### Elastic constant C33, shear modulus and minimum optical phonon frequency of crystals of space group P4/mmm that contain indium

For 8 crystals of space group P4/mmm that contain indium, the table gives the elastic constant C33, shear modulus and minimum optical phonon frequency that PET-MAD-S 1.6 calculations in UPET yield.

```
crystal    C33 (GPa)  shear modulus (GPa)  min. optical phonon at Γ (cm⁻¹)
Y2Sc5InN8      356.9                134.9                           121.41
Ba2TaInO6      229.2                 86.9                          −130.17
TiInRu2        284.2                 84.2                           120.75
LuAlIn2        103.5                 35.4                            90.48
Zr2TiIn        125.4                 33.3                            92.79
BaZrIn6         84.8                 24.7                            24.63
InAu2Pd        134.9                 21.4                            60.39
In2BrF          44.7                  4.5                          −152.57
```

As a rule, the shear modulus is higher where the elastic constant C33 is higher. Compare InAu2Pd with LuAlIn2: the elastic constant C33 is 134.9 GPa for InAu2Pd and 103.5 GPa for LuAlIn2, while the shear modulus is 21.4 GPa and 35.4 GPa. So the crystal with the higher elastic constant C33 here has the lower shear modulus. Of all entries, Y2Sc5InN8 has the highest elastic constant C33, at 356.9 GPa, and In2BrF the lowest elastic constant C33, at 44.7 GPa. In this table, a negative phonon frequency stands for an imaginary frequency. An imaginary frequency means that the structure is not stable in this form.